The following values of band gap and volume per atom were obtained by calculation for 11 crystals that contain lead. All calculations used PBE as implemented in VASP.

```
crystal     structure  band gap (eV)  volume per atom (Å³)
Si5PbN8           I-4            2.0                10.905
K4PbTeC           R3m            1.1                44.665
CeAl2PbO6         R32            0.4                11.086
GePb3Se4       P4/mmm            0.2                28.436
BaSrPb2O6      P4/mmm            0.0                16.170
KCuPbN2         P-4m2            0.0                20.284
ZnCuPb2O6          R3            0.0                12.697
TiPbTeO2       P4/mmm            0.0                18.977
SrTa2PbO6      P4/mmm            0.0                13.509
La2AgPbSb4      P-4m2            0.0                29.191
Cd2AuPtPb2       F222            0.0                23.581
```

No clear connection between the volume per atom and the band gap is apparent in these data. A nearly equal volume per atom (10.905 Å³ for Si5PbN8, 11.086 Å³ for CeAl2PbO6) does not bring an equal band gap here: the values are 2.0 eV and 0.4 eV. A mean volume per atom of 14.488 Å³ is found for the 5 crystals that contain oxygen, and one of 26.177 Å³ for the others. Of all entries, K4PbTeC has the largest volume per atom (44.665 Å³) and Si5PbN8 the smallest (10.905 Å³). Measured band gaps are usually larger than those obtained with PBE.